**Table of crystals of three elements with effective hole mass, elastic constant C13 and minimum direct gap**

The following table holds calculated effective hole mass, elastic constant C13 and minimum direct gap for 11 crystals of three elements. SIESTA 5.4.2 was used with WC for all of them.

```
crystal   structure  hole mass (mₑ)  C13 (GPa)  minimum direct gap (eV)
BaLi2O2    I4_1/amd            1.07      50.09                      2.6
SrLi4N2    I4_1/amd            4.18      26.14                      1.2
Sr2TiO4      I4/mmm            1.42      83.02                      2.1
BaLi2Se2     I4/mmm            0.53      24.52                      1.6
Y2GaN3       I4/mmm            0.34     106.24                      0.7
LiNbO3          R3c            1.85      72.08                      3.3
MgHgO2         R-3m            1.30      57.03                      2.2
Al2SbAs         R3m            0.19      33.13                      0.5
Na4HgSb2       R-3m            0.50       7.31                      0.9
MgSnAs2       I-42d            0.10      42.50                      0.4
CsLi3S2       P-3m1            2.47       6.27                      2.9
```

In this table the elastic constant C13 and the effective hole mass show no clear relation. Y2GaN3 has the highest elastic constant C13, with 106.24 GPa. CsLi3S2 has the lowest, with 6.27 GPa. Take the 4 crystals that contain oxygen. Their elastic constants C13 average 65.56 GPa. The remaining crystals average 35.16 GPa.